Current results on outward shift of the neighbours and gap between filled and empty levels for oxygen vacancies

This report covers 11 oxygen vacancies. For each of them I calculated the outward shift of the neighbours and gap between filled and empty levels with r2SCAN in the unnamed plane-wave code, and the table gives the values.

| crystal | crystal structure | defect | mean outward shift of neighbours (Å) | gap between filled and empty levels (eV) |
|---|---|---|---|---|
| CaTiO3 | cubic perovskite | O vacancy, cell of 39 atoms | 0.05 | 0.00 |
| AlGaO3 | R32 | O vacancy (site 1 of 2), cell of 39 atoms | −0.10 | 3.90 |
| Zr3Hf3N4O6 | Cm | O vacancy (site 2 of 6), cell of 31 atoms | 0.01 | 1.18 |
| Mg2BiSb3O12 | Cmm2 | O vacancy (site 2 of 6), cell of 35 atoms | 0.03 | 0.53 |
| InGaZnO4 | R3m | O vacancy (next to 1 Ga and 3 Zn), cell of 27 atoms | −0.11 | 1.07 |
| LuScSi2O7 | C2 | O vacancy (site 1 of 4), cell of 32 atoms | −0.08 | 3.13 |
| Ba2CoO4 | Pnma | O vacancy (5-fold site), cell of 27 atoms | 0.22 | 0.00 |
| ZnHgO2 | P3m1 | O vacancy (1-fold site), cell of 35 atoms | 0.29 | 0.65 |
| MgZnO2 | P3m1 | O vacancy (next to 4 Zn), cell of 31 atoms | −0.18 | 2.45 |
| La2O3 | Ia-3 | O vacancy, cell of 39 atoms | 0.11 | 0.59 |
| Li2NiO2 | Immm | O vacancy, cell of 44 atoms | 0.04 | 1.07 |

Broadly, a crystal with a larger gap between filled and empty levels has a smaller outward shift of the neighbours in these results. The trend does not hold for the O vacancy in ZnHgO2 and the O vacancy in CaTiO3. Although the gap between filled and empty levels of the O vacancy in ZnHgO2 is larger (0.65 eV compared with 0.00 eV), its outward shift of the neighbours of 0.29 Å is larger than the 0.05 Å of the O vacancy in CaTiO3.